### Crystals of space group P3m1: volume per atom and formation energy

For 9 crystals of space group P3m1, I give the volume per atom and formation energy below. These are calculated values, obtained with optB88-vdW as implemented in VASP. The mean atomic mass is not a calculated result. It follows directly from the formula.

| crystal | mean atomic mass (u) | volume per atom (Å³) | formation energy (eV/atom) |
|---|---|---|---|
| GePb4C | 152.24 | 28.0 | 0.5355 |
| GeBi3SbTe7 | 142.88 | 33.8 | -0.1961 |
| GeBi3SbSe7 | 114.51 | 28.1 | -0.3559 |
| HfTa2NbGa2Co6 | 93.86 | 13.4 | -0.3182 |
| GeBi3SbS7 | 87.15 | 25.2 | -0.4652 |
| GaIn2As2P | 80.03 | 26.5 | -0.2428 |
| WMoN2 | 76.95 | 10.3 | -0.4905 |
| SiGe3 | 61.49 | 23.2 | 0.0288 |
| Si5Ge2C3 | 32.17 | 14.1 | 0.1414 |

Crystals with a higher mean atomic mass mostly have a larger volume per atom as well, though not in every case. Compare HfTa2NbGa2Co6 with GaIn2As2P: HfTa2NbGa2Co6 has the higher mean atomic mass (93.86 u versus 80.03 u), but a volume per atom (13.4 Å³) that is smaller than that of GaIn2As2P (26.5 Å³). The tendency also fails for WMoN2 and Si5Ge2C3. I get 76.95 u and 32.17 u for the mean atomic mass, so WMoN2 has the higher mean atomic mass, but I get 10.3 Å³ and 14.1 Å³ for the volume per atom, so its volume per atom is smaller. I find the largest volume per atom for GeBi3SbTe7 (33.8 Å³) and the smallest for WMoN2 (10.3 Å³). Averaged over the 3 crystals that contain bismuth, the volume per atom is 29.0 Å³, against 19.2 Å³ for the rest. The series GeBi3SbS7 25.2 Å³, GeBi3SbSe7 28.1 Å³, GeBi3SbTe7 33.8 Å³ varies a single element down its group. The volume per atom rises throughout.